For 9 crystals of space group Cmm2, the table gives the density of states near the Fermi level, volume per atom and density as calculated with PBEsol in VASP 6.6.1.

\begin{tabular}{lrrr}
\hline
crystal & DOS within 0.2 eV of the Fermi level (states/eV per atom) & volume per atom (Å³) & density (g/cm³) \\
\hline
TiTaW2 & 1.12 & 16.23 & 15.26 \\
Ta5W3 & 0.85 & 16.82 & 17.97 \\
NiWMo2 & 0.78 & 14.24 & 12.67 \\
Ta2NbW3 & 0.73 & 16.56 & 16.82 \\
Cu5Ir3 & 0.70 & 12.64 & 14.69 \\
NbMo & 0.65 & 16.30 & 9.62 \\
W3Mo5 & 0.59 & 15.51 & 13.80 \\
AlW & 0.50 & 15.38 & 11.38 \\
AlGa3Bi2As2 & 0.05 & 27.01 & 6.18 \\
\hline
\end{tabular}

The highest density belongs to Ta5W3 (17.97 g/cm³), the lowest density to AlGa3Bi2As2 (6.18 g/cm³). The density of states near the Fermi level and the density tend to rise together. NiWMo2 and Cu5Ir3 run against this tendency. NiWMo2 has the higher density of states near the Fermi level, 0.78 states/eV per atom against 0.70 states/eV per atom, but its density, 12.67 g/cm³, is lower than the 14.69 g/cm³ of Cu5Ir3. Of the crystals in the table, 3 contain tantalum. Their mean density is 16.68 g/cm³, against 11.39 g/cm³ for the remaining ones.